# Density of states near the Fermi level and distance to the site's neighbours of point defects in crystals that contain niobium

For this table I ran Quantum ESPRESSO 7.5 with PBEsol on 18 point defects in crystals that contain niobium and took their density of states near the Fermi level and distance to the site's neighbours from the output.

| crystal | crystal structure | defect | DOS within 0.4 eV of the Fermi level (states/eV per atom) | mean distance to neighbours (Å) |
|---|---|---|---|---|
| TaNb2N3 | Amm2 | W-doped, cell of 30 atoms | 0.092 | 2.188 |
| Ta2NbN3 | P-6 | 25% Ti | 0.096 | 2.139 |
| Sr2TiNbO6 | I4/m | Ca-doped, cell of 30 atoms | 0.216 | 2.774 |
| Ba2NbFeO6 | P4/mmm | 12.5% La | 0.231 | 2.812 |
| Zr3NbC4 | R-3m | N-doped, cell of 32 atoms | 0.246 | 2.318 |
| Nb2CS2 | – | 25% N, sheet | 0.260 | 2.259 |
| HfNbC2 | R-3m | Ti-doped, cell of 28 atoms | 0.288 | 2.217 |
| HfNb2CN2 | P-3m1 | Zr-doped, cell of 24 atoms | 0.361 | 2.250 |
| TaNbCN | Pmm2 | 25% P | 0.363 | 2.463 |
| NbSiC2 | R3m | Al-doped, cell of 28 atoms | 0.376 | 2.051 |
| Nb4CN3 | Cmmm | 16.7% B | 0.410 | 2.228 |
| NbSeS | – | 25% Bi, sheet | 0.420 | 2.781 |
| TaNbSi2 | Pmm2 | 25% Ga | 0.420 | 2.853 |
| NbN | WC type | 25% Zn | 0.439 | 2.243 |
| Ti2NbMoN4 | P-3m1 | Sb-doped, cell of 32 atoms | 0.533 | 2.338 |
| TiNbN2 | P3m1 | 25% C | 0.657 | 2.012 |
| NbAl2Co | P4/mmm | 25% Hf | 0.760 | 2.741 |
| NbCr2 | cubic Laves | Zr-doped, cell of 24 atoms | 1.063 | 2.904 |

The spread in density of states near the Fermi level is set by Zr-doped NbCr2, at 1.063 states/eV per atom, and W-doped TaNb2N3, at 0.092 states/eV per atom. There is no pattern I can make out linking density of states near the Fermi level to distance to the site's neighbours for these crystals.